### Reading a table of crystals that contain tin: mean nearest-neighbour distance, density and formation energy

For this exercise we take 19 crystals that contain tin and tabulate their mean nearest-neighbour distance, density and formation energy. Every value was calculated with mBEEF, using VASP 6.6.1.

| crystal | structure | mean nearest-neighbour distance (Å) | density (g/cm³) | formation energy (eV/atom) |
|---|---|---|---|---|
| Al2SnPbO6 | P4/mmm | 1.991 | 7.639 | −2.009 |
| ZrSnO4 | I4_1/a | 2.015 | 6.579 | −2.708 |
| ZrSn3O8 | I-42m | 2.024 | 6.918 | −2.185 |
| Au2Sn | I4/mmm | 2.727 | 14.605 | −0.138 |
| Sn4Se7S | R3m | 2.674 | 5.399 | −0.326 |
| BaAl2SnO6 | P4/mmm | 2.002 | 6.332 | −2.433 |
| In2Au2Sn | P-3m1 | 2.799 | 10.575 | −0.239 |
| Zr3SnO8 | I-42m | 2.035 | 6.272 | −3.222 |
| Sn2PbSe3 | P-3m1 | 3.026 | 6.731 | −0.382 |
| Si5SnN8 | Pm | 1.743 | 3.918 | −0.922 |
| Pd3Sn7 | Im-3m | 2.804 | 8.609 | −0.309 |
| Sn2PbS3 | P-3m1 | 2.927 | 5.891 | −0.393 |
| Li4SnO4 | Cmcm | 1.939 | 3.743 | −2.102 |
| Si2Ge3SnN8 | Pm | 1.783 | 4.878 | −0.417 |
| SrAl2SnO6 | P4/mmm | 1.986 | 5.785 | −2.482 |
| SnS2 | Fd-3m | 2.576 | 4.198 | −0.426 |
| SnSe2 | Fd-3m | 2.715 | 5.543 | −0.315 |
| Nb6AlSn | Pm-3 | 2.615 | 8.291 | −0.226 |
| Cu2ZnSnSe4 | I-4 | 2.449 | 5.572 | −0.397 |

At one end of the range of formation energies stands Au2Sn, with −0.138 eV/atom. At the other end is Zr3SnO8, with −3.222 eV/atom. As a general tendency, where the formation energy is higher, the mean nearest-neighbour distance is larger too.

Compare Si5SnN8 with Zr3SnO8. The formation energy of Si5SnN8 is higher (−0.922 eV/atom against −3.222 eV/atom), while its mean nearest-neighbour distance is smaller (1.743 Å against 2.035 Å). Likewise, Nb6AlSn has a higher formation energy than Sn2PbS3 (−0.226 eV/atom and −0.393 eV/atom respectively), while its mean nearest-neighbour distance is smaller (2.615 Å and 2.927 Å). If we group together the 7 crystals that contain oxygen, their formation energies average −2.449 eV/atom. The other crystals average −0.374 eV/atom.